# Computed minimum direct gap, density and volume per atom of selected crystals of three elements

For 9 crystals of three elements, the minimum direct gap, density and volume per atom were calculated with PBE+U using VASP. The results are given in the table.

| crystal | structure | minimum direct gap (eV) | density (g/cm³) | volume per atom (Å³) |
|---|---|---|---|---|
| ZrZnO3 | R3c | 4.046 | 5.759 | 11.800 |
| Mg2TeS | P-4m2 | 1.744 | 3.061 | 28.245 |
| Pb3Te2S | P-3m1 | 0.725 | 7.796 | 32.263 |
| MgPbS2 | P3m1 | 1.773 | 4.258 | 28.825 |
| MgGeP2 | I-42d | 1.540 | 2.910 | 22.666 |
| NaLaO2 | R-3m | 4.255 | 4.889 | 16.463 |
| K2CuSb | Cmcm | 1.401 | 3.247 | 33.695 |
| GeSnO4 | F-43m | 1.692 | 2.765 | 25.554 |
| Ce3ZrO8 | P4/mmm | 2.232 | 6.723 | 13.165 |

For most pairs of crystals in the table, the one with the larger minimum direct gap has the smaller volume per atom. Compared with MgGeP2, MgPbS2 has a larger minimum direct gap (1.773 eV against 1.540 eV) and nevertheless a larger volume per atom (28.825 Å³ against 22.666 Å³). The largest volume per atom in the table is found for K2CuSb, with 33.695 Å³. The smallest volume per atom is that of ZrZnO3, with 11.800 Å³. The 4 crystals that contain oxygen have a mean volume per atom of 16.745 Å³, compared with 29.139 Å³ for the others.